The table lists the longitudinal speed of sound, volume per atom and transverse speed of sound of 13 crystals that contain lead, calculated with PET-OMat-S+D3(BJ) in UPET.

| crystal | longitudinal speed of sound (km/s) | volume per atom (Å³) | transverse speed of sound (km/s) |
|---|---|---|---|
| Cs2GePbI6 (Fm-3m) | 2.62 | 45.4 | 1.4 |
| CsRbPb2I6 (Pmn2_1) | 2.10 | 43.4 | 1.1 |
| Cs4SnPb3Br12 (Im-3m) | 2.67 | 41.1 | 1.4 |
| Cs4Sn3PbBr12 (Im-3m) | 2.80 | 40.0 | 1.5 |
| CsNaPb2Cl6 (P4/mmm) | 3.10 | 37.0 | 1.7 |
| CdPbAs2 (I-42d) | 3.13 | 29.9 | 1.4 |
| Mg5PbTe2Se4 (Cm) | 3.37 | 29.2 | 1.5 |
| Mg3PbSe4 (P-43m) | 3.26 | 29.0 | 0.8 |
| Cd3PbSe4 (Cm) | 2.68 | 28.8 | 1.2 |
| MgCdPb2P4 (I-4) | 3.89 | 26.4 | 2.0 |
| Si3Ge4Pb (Amm2) | 4.47 | 23.6 | 2.6 |
| Mg2SiPbP4 (I-4) | 5.29 | 23.1 | 2.8 |
| MgPbN2 (R-3m) | 5.49 | 12.4 | 3.3 |

The largest volume per atom belongs to Cs2GePbI6 (45.4 Å³), the smallest volume per atom to MgPbN2 (12.4 Å³). Where the volume per atom is larger, the longitudinal speed of sound is mostly lower. CdPbAs2 is an exception: its volume per atom is larger than that of Cd3PbSe4 (29.9 Å³ against 28.8 Å³), yet its longitudinal speed of sound is higher (3.13 km/s against 2.68 km/s). Averaged over the 5 crystals that contain caesium, the volume per atom is 41.4 Å³. Over the others it is 25.3 Å³.